# Calculated effective electron mass, minimum direct gap and effective hole mass of crystals that contain chlorine

This table gives the effective electron mass, minimum direct gap and effective hole mass of 9 crystals that contain chlorine, as obtained from LDA calculations carried out in CP2K 2026.2. The geometries entering these calculations come from a prior relaxation with PBEsol. Unlike the other columns, the mean atomic mass does not come from the calculations but simply from the formula.

| crystal | structure | mean atomic mass (u) | electron mass (mₑ) | minimum direct gap (eV) | hole mass (mₑ) |
|---|---|---|---|---|---|
| Cs2Sn2Br3Cl3 | P4mm | 84.93 | 0.39 | 0.7 | 0.148 |
| Cs2AgSbCl6 | Fm-3m | 70.81 | 0.34 | 2.2 | 0.342 |
| Cu2BrCl | Pmc2_1 | 60.61 | 0.14 | 0.4 | 0.489 |
| NaAgCl2 | P4/mmm | 50.44 | 0.28 | 3.1 | 0.630 |
| Cs2Tl2I3Cl3 | R3m | 116.16 | 0.23 | 0.8 | 0.655 |
| Mg2Ge2N3Cl3 | R3 | 34.22 | 0.36 | 1.7 | 0.952 |
| CaH12Cl2O6 | P321 | 10.43 | 0.44 | 5.4 | 1.722 |
| Cs4MgAs2Cl12 | R-3m | 59.54 | 0.53 | 3.0 | 1.762 |
| K2BrClO6 | R3m | 28.95 | 0.98 | 4.2 | 2.169 |

The minimum direct gap ranges from 0.4 eV for Cu2BrCl to 5.4 eV for CaH12Cl2O6. Looking down the table, one sees that the mean atomic mass mostly runs opposite to the minimum direct gap: crystals with a larger minimum direct gap usually have a lower mean atomic mass.

A comparison of Cs2Tl2I3Cl3 with Cu2BrCl runs against this tendency: Cs2Tl2I3Cl3 has a larger minimum direct gap (0.8 eV against 0.4 eV), and yet its mean atomic mass, 116.16 u, is higher than the 60.61 u of Cu2BrCl. The tendency is broken again by Cs4MgAs2Cl12 and Mg2Ge2N3Cl3. For Cs4MgAs2Cl12 we find a larger minimum direct gap than for Mg2Ge2N3Cl3, namely 3.0 eV against 1.7 eV, and yet a mean atomic mass of 59.54 u, which is higher than the 34.22 u found for Mg2Ge2N3Cl3.